## Computed values of distance to the site's neighbours and change in volume per atom for point defects in crystals that contain titanium

For this report I calculated the distance to the site's neighbours and change in volume per atom of 20 point defects in crystals that contain titanium with r2SCAN, using the unnamed plane-wave code, and the results are collected in the table.

| crystal | crystal structure | defect | mean distance to neighbours (Å) | change in volume (%) |
|---|---|---|---|---|
| Sr2TiO4 | I4/mmm | 12.5% Se | 3.00 | 28.4 |
| Ti4AlN3 | P6_3/mmc | 16.7% S | 2.46 | 6.2 |
| ZrTi4N5 | R-3m | 20% B | 2.20 | 3.7 |
| Zr2HfTiN4 | P2/m | 6.25% S | 2.44 | 3.3 |
| Hf2Ti3N5 | I4/mmm | S-doped, cell of 50 atoms | 2.41 | 2.1 |
| TiS2 | Fd-3m | 12.5% Se | 2.56 | 2.0 |
| Ti2In5 | P4/mbm | 12.5% Zr | 3.06 | 1.4 |
| HfTi2N3 | P2/m | 16.7% C | 2.19 | 1.2 |
| TiFe4Si3 | P4/mmm | N-doped, cell of 32 atoms | 2.33 | 1.0 |
| TiPt8 | I4/mmm | 6.25% Au | 2.82 | 0.8 |
| TiTaCN | R3m | B-doped, cell of 28 atoms | 2.18 | 0.6 |
| ZrHf4Ti2IrSi8 | Pm | 12.5% Na | 2.74 | 0.6 |
| TiPd3 | P6_3/mmc | Au-doped, cell of 48 atoms | 2.78 | 0.4 |
| TiN | rock salt | O-doped, cell of 32 atoms | 2.22 | 0.3 |
| TiWSiGe | Pmm2 | Mo-doped, cell of 32 atoms | 2.79 | 0.0 |
| TiNbAl2Ru4 | R-3m | Zn-doped, cell of 32 atoms | 2.66 | 0.0 |
| HfTiPb2O6 | P4mm | In-doped, cell of 30 atoms | 2.64 | -0.1 |
| TiRu | CsCl type | 6.25% Mn | 2.69 | -0.1 |
| TiIr3 | Cu3Au type | V-doped, cell of 32 atoms | 2.70 | -0.4 |
| ThTiB4 | Cmmm | 6.25% C | 1.87 | -1.3 |

I also checked whether the change in volume per atom depends on the distance to the site's neighbours, but the values in the table show no clear link. At the top of the range for change in volume per atom is Sr2TiO4 with 12.5% Se with 28.4 %, and at the bottom is ThTiB4 with 6.25% C with -1.3 %.